Table of volume per atom and maximum zone-centre phonon frequency without LO shift for crystals that contain lead

Here you find 11 crystals that contain lead with their volume per atom and maximum zone-centre phonon frequency without LO shift, each calculated with PET-OMat-S in UPET 0.3.1.

| crystal | volume per atom (Å³) | max. phonon at Γ, no LO shift (cm⁻¹) |
|---|---|---|
| SiGe3Pb4 (Pm) | 32.302 | 304.20 |
| HgPb4Te4Se (R3m) | 33.427 | 123.08 |
| InPb3 (Fm-3m) | 30.991 | 63.72 |
| AlCo3Pb2 (I4/mmm) | 15.881 | 265.31 |
| Si5Pb (P3m1) | 23.351 | 468.30 |
| Be3Pb3Se4S2 (P4mm) | 23.803 | 705.49 |
| Si4GePbN8 (I-4) | 11.232 | 954.93 |
| Zr10Pb7 (P-31m) | 23.858 | 213.10 |
| BaZrGa2Pb2 (Amm2) | 29.067 | 174.60 |
| WMoPb2O8 (I-4) | 15.642 | 853.89 |
| Si3Sn4Pb (Pmm2) | 30.580 | 351.93 |

The volume per atom ranges from 11.232 Å³ for Si4GePbN8 up to 33.427 Å³ for HgPb4Te4Se. Sort the table by maximum zone-centre phonon frequency without LO shift, and the volume per atom mostly decreases along it. SiGe3Pb4 does not fit this tendency: its maximum zone-centre phonon frequency without LO shift is higher than that of BaZrGa2Pb2 (304.20 cm⁻¹ against 174.60 cm⁻¹), yet its volume per atom is larger, 32.302 Å³ against 29.067 Å³.